**The surface energy and mean nearest-neighbour distance of films with (001) faces**

The table below lists the surface energy and mean nearest-neighbour distance of 10 films with (001) faces, all of which were calculated with SevenNet-l3i5 in SevenNet 0.13.0.

\begin{tabular}{lrrrr}
\hline
crystal & crystal structure & film & surface energy (J/m²) & mean nearest-neighbour distance (Å) \\
\hline
ScN(001) & rock salt & 9.0 Å & 1.1 & 2.207 \\
Sr2AgO4(001) & I4/mmm & 12.5 Å & 0.6 & 2.193 \\
LiTiO2(001) & I4\_1/amd & 8.4 Å & 0.8 & 2.021 \\
Fe4Co(001) & I4/mmm & 14.3 Å & 2.6 & 2.398 \\
Ni2Mo(001) & Immm & 7.6 Å & 2.7 & 2.525 \\
YIn2N3(001) & Immm & 10.0 Å & 1.6 & 2.278 \\
Ni(001) & fcc & 8.7 Å & 2.3 & 2.471 \\
Ba2PbO4(001) & I4/mmm & 6.6 Å & 0.5 & 2.388 \\
SrMgO2(001) & Pnma & 5.4 Å & 1.0 & 2.050 \\
CaSO4(001) & Cmcm & 10.5 Å & 0.3 & 1.631 \\
\hline
\end{tabular}

In most cases, the crystals whose mean nearest-neighbour distance is larger are also those whose surface energy is higher. The comparison between Ba2PbO4(001) and SrMgO2(001) runs the other way. Although the mean nearest-neighbour distance of Ba2PbO4(001) is larger, at 2.388 Å against 2.050 Å, its surface energy is lower, at 0.5 J/m² against 1.0 J/m².